Formation energy, effective electron mass, mean nearest-neighbour distance and density for a set of crystals of four elements

The formation energy, effective electron mass, mean nearest-neighbour distance and density of 15 crystals of four elements were calculated with PBEsol in GPAW, and the results are collected in the following table.

| crystal | structure | formation energy (eV/atom) | electron mass (mₑ) | mean nearest-neighbour distance (Å) | density (g/cm³) |
|---|---|---|---|---|---|
| Rb4TiPtF12 | P-3m1 | -2.71 | 3.480 | 2.1446 | 4.7 |
| TaCu3SeS3 | R3m | -0.60 | 1.198 | 2.3294 | 5.5 |
| SrTi2SnO6 | Fm-3m | -2.75 | 0.599 | 2.1123 | 5.6 |
| BaCaHf2O6 | P4/mmm | -3.32 | 0.468 | 2.2311 | 7.5 |
| Cs2Ag4BrCl5 | Amm2 | -0.97 | 0.405 | 2.7104 | 4.4 |
| Cs2LiInBr6 | P4/mmm | -1.49 | 0.395 | 2.8545 | 4.4 |
| Mg3ZnSi2O8 | R-3m | -2.60 | 0.354 | 1.7900 | 4.0 |
| CsAg2Br2Cl | Ama2 | -0.94 | 0.352 | 2.7760 | 4.7 |
| CsKZnSe2 | P-4m2 | -0.55 | 0.289 | 2.9053 | 4.2 |
| CsKCdSe2 | P-4m2 | -0.63 | 0.270 | 2.9976 | 4.3 |
| Na2AlGaTe4 | Pc | -0.58 | 0.222 | 2.7336 | 4.1 |
| Sr2Ca2SiGe | Pmn2_1 | -0.55 | 0.198 | 3.0938 | 3.3 |
| Rb2SnPbI6 | P4/mmm | -1.09 | 0.101 | 3.3343 | 4.4 |
| Al5GaIn2As8 | Imm2 | -0.34 | 0.093 | 2.4772 | 4.4 |
| AlGaInAs3 | Pmm2 | -0.30 | 0.038 | 2.4878 | 4.9 |

Formation energy and effective electron mass are negatively correlated in this set: crystals whose formation energy is higher mostly have a smaller effective electron mass. TaCu3SeS3 and Mg3ZnSi2O8 run counter to this tendency. With -0.60 eV/atom, TaCu3SeS3 has a higher formation energy than Mg3ZnSi2O8 with -2.60 eV/atom, but a larger effective electron mass: 1.198 mₑ compared with 0.354 mₑ.